For 10 crystals that contain platinum, the density and volume per atom were calculated with r2SCAN, using VASP. The results are collected in the table that follows. The mean atomic mass in the table is not a result of the calculations. It follows directly from the chemical formula.

```
crystal	structure	mean atomic mass (u)	density (g/cm³)	volume per atom (Å³)
Y2Pt2GeSn	P-4m2	126.6	9.09	23.11
Cs3PtF5	P4/mbm	76.5	5.52	23.03
PtS	wurtzite	113.6	10.01	18.84
LiPt2Sn	P6_3/mmc	129.0	12.14	17.63
Pt4SiGe3	I4mm	128.3	13.59	15.68
Pt2SeO	P4/mmm	121.3	13.18	15.28
Pt2WMo	Pmm2	167.5	18.25	15.24
PdPt3Si4	P2_1/m	100.5	11.11	15.03
PtRu11	Pmm2	108.9	13.21	13.69
CuPt	C2	129.3	15.76	13.63
```

Where the density is higher, the volume per atom is generally smaller. The trend fails for Pt4SiGe3 against PdPt3Si4: Pt4SiGe3 leads in density (13.59 g/cm³ against 11.11 g/cm³), but its volume per atom is larger (15.68 Å³ against 15.03 Å³). Although Pt4SiGe3 has the larger volume per atom, it is the denser of the two because its atoms are heavier on average, at 128.3 u against 100.5 u for PdPt3Si4. The volume per atom ranges from 13.63 Å³ for CuPt to 23.11 Å³ for Y2Pt2GeSn.